Table of maximum atomic spin moment and gap between filled and empty levels for point defects in crystals that contain oxygen

In this experiment the maximum atomic spin moment and gap between filled and empty levels of 20 point defects in crystals that contain oxygen were computed with PBE0, and VASP was used for all runs. The table collects the results. Lattice and atomic positions were taken from an earlier relaxation carried out with PBEsol.

```
crystal    crystal structure                                                                  defect  max. spin moment of an atom (μB)  gap between filled and empty levels (eV)
MnO                     R-3m  Mn vacancy, −3.6% biaxial strain in the (0001) plane, cell of 27 atoms                             4.501                                      0.00
Ta3VO10                   Pm                                                                   10% F                             1.014                                      2.08
TiSiO4                 F-43m                                            Ti vacancy, cell of 23 atoms                             0.730                                      3.88
Zr2SiGeO8                I-4                              Zr vacancy (site 2 of 2), cell of 23 atoms                             0.686                                      0.00
ZnIn4CdO8              F-43m                                            In vacancy, cell of 27 atoms                             0.510                                      0.00
BaO2                  I4/mmm                                              Lu-doped, cell of 24 atoms                             0.493                                      3.74
RbCuO                 I4/mmm                                                                   25% N                             0.456                                      2.63
MgZn2CdO4               P3m1                                            Mg vacancy, cell of 31 atoms                             0.405                                      0.00
CeO2                fluorite                                               P-doped, cell of 24 atoms                             0.294                                      0.00
Lu2O3                  P-3m1    Pb-doped, −1.5% biaxial strain in the (0001) plane, cell of 30 atoms                             0.287                                      1.60
LuScTa2O8                 P2                                       Ta interstitial, cell of 25 atoms                             0.284                                      1.76
InGaZnO4                 R3m                                              Hg-doped, cell of 28 atoms                             0.284                                      1.72
ScGaCu2O4              P-3m1                                            Ga vacancy, cell of 31 atoms                             0.268                                      0.00
HfTiO4                Pmn2_1                                              Sb-doped, cell of 24 atoms                             0.259                                      2.37
SiO2                  P3_121                                                                16.7% Sb                             0.240                                      2.44
Mg3Al2O6                 R3m                                              Sb-doped, cell of 44 atoms                             0.237                                      1.21
Mg2ZnO3                P-3m1    Zn vacancy, +3% biaxial strain in the (0001) plane, cell of 23 atoms                             0.218                                      0.00
MgZnO2                  R-3m  Zn vacancy, +2.4% biaxial strain in the (0001) plane, cell of 27 atoms                             0.184                                      0.00
YVO4                I4_1/amd                                                                  25% Cd                             0.138                                      0.00
Sr3PbO                 Pm-3m                                            Pb vacancy, cell of 39 atoms                             0.024                                      0.76
```

Between the gap between filled and empty levels and the maximum atomic spin moment, no consistent trend can be seen here.